For 7 crystals that contain zirconium, the table gives the band gaps. The values come from calculations with LDA+U, carried out in VASP. Before these calculations, the structures were relaxed with PBE. No calculation enters the mean atomic mass. It is derived from the formula of each crystal.

| crystal | structure | mean atomic mass (u) | band gap (eV) |
|---|---|---|---|
| LiZrTa | P6_3/mmc | 93.0 | 0.000 |
| ZrTiPb2O6 | P4/mmm | 64.9 | 2.170 |
| Ba2ZrTiO6 | P4/mmm | 51.0 | 2.446 |
| Sr2ZrTiO6 | P4/mmm | 41.0 | 2.607 |
| Zr2FeCuO6 | R3 | 39.8 | 1.298 |
| ZrTiO4 | Pmn2_1 | 33.8 | 3.554 |
| Ca2ZrTiO6 | P4/mmm | 31.5 | 2.660 |

At 3.554 eV, the band gap of ZrTiO4 is the largest in the table. At the other end stands LiZrTa, with 0.000 eV. The mean atomic mass mostly falls as the band gap rises. Ba2ZrTiO6 and Zr2FeCuO6 form an exception. The band gap of Ba2ZrTiO6 (2.446 eV) is larger than that of Zr2FeCuO6 (1.298 eV). Even so, the mean atomic mass of Ba2ZrTiO6 (51.0 u) is higher than that of Zr2FeCuO6 (39.8 u). The series Ca2ZrTiO6 2.660 eV, Sr2ZrTiO6 2.607 eV, Ba2ZrTiO6 2.446 eV replaces one element by its heavier homologues. Each replacement lowers the band gap.